**Table of crystals that contain bromine with minimum direct gap, mean nearest-neighbour distance, effective hole mass and formation energy**

The table lists minimum direct gap, mean nearest-neighbour distance, effective hole mass and formation energy for 9 crystals that contain bromine. I calculated all values with r2SCAN in VASP.

| crystal | minimum direct gap (eV) | mean nearest-neighbour distance (Å) | hole mass (mₑ) | formation energy (eV/atom) |
|---|---|---|---|---|
| KBe2BBr2O3 (R32) | 5.506 | 1.84 | 1.6 | -2.47 |
| K5Br2Cl3 (C2/m) | 5.274 | 3.18 | 1.9 | -2.16 |
| KBr (CsCl type) | 5.054 | 3.44 | 1.1 | -2.03 |
| NaBr (rock salt) | 5.044 | 2.97 | 1.0 | -1.91 |
| RbYBr2Cl2 (R3m) | 4.610 | 2.88 | 1.3 | -2.30 |
| RbZn2BBr2O3 (R32) | 4.494 | 1.96 | 2.1 | -1.98 |
| CsPbBr2Cl (P4/mmm) | 2.096 | 3.14 | 0.2 | -1.64 |
| Cs2SnPbBr2Cl4 (I4/mmm) | 1.359 | 3.05 | 0.1 | -1.63 |
| Cs2SnPbBr6 (Fm-3m) | 1.311 | 3.17 | 0.1 | -1.53 |

Crystals with a higher formation energy mostly have a smaller minimum direct gap. One exception: KBr has a higher formation energy than RbYBr2Cl2, -2.03 eV/atom against -2.30 eV/atom, but its minimum direct gap is larger, 5.054 eV against 4.610 eV. Mean minimum direct gap: 1.589 eV for the 3 crystals that contain lead, 4.997 eV for the rest.